# Calculation results for films with (101) faces, electron affinity and minimum direct gap

VASP 6.6.1 was used with LDA to calculate the electron affinity and minimum direct gap of 6 films with (101) faces. The table gives the results. Before these calculations, the structures had been relaxed with PBEsol.

| crystal | crystal structure | film | electron affinity (eV) | minimum direct gap (eV) |
|---|---|---|---|---|
| SrCu2S2(101) | I4/mmm | 10.7 Å | 4.09 | 0.627 |
| GaTlTe2(101) | I4/mcm | 5.3 Å | 4.43 | 0.629 |
| TiO2(101) | P4_2/mnm | 7.4 Å | 4.96 | 1.848 |
| Bi2SeO2(101) | I4/mmm | 3.7 Å | 3.71 | 1.913 |
| TeO2(101) | P4_12_12 | 8.1 Å | 4.01 | 2.298 |
| ZrO2(101) | P4_2/nmc | 11.8 Å | 3.56 | 3.714 |

The electron affinity ranges from 3.56 eV for ZrO2(101) to 4.96 eV for TiO2(101). Where the minimum direct gap is larger, the electron affinity is mostly smaller. TiO2(101) is an exception. Its minimum direct gap is larger than that of SrCu2S2(101), 1.848 eV against 0.627 eV. Yet its electron affinity is larger, 4.96 eV against 4.09 eV.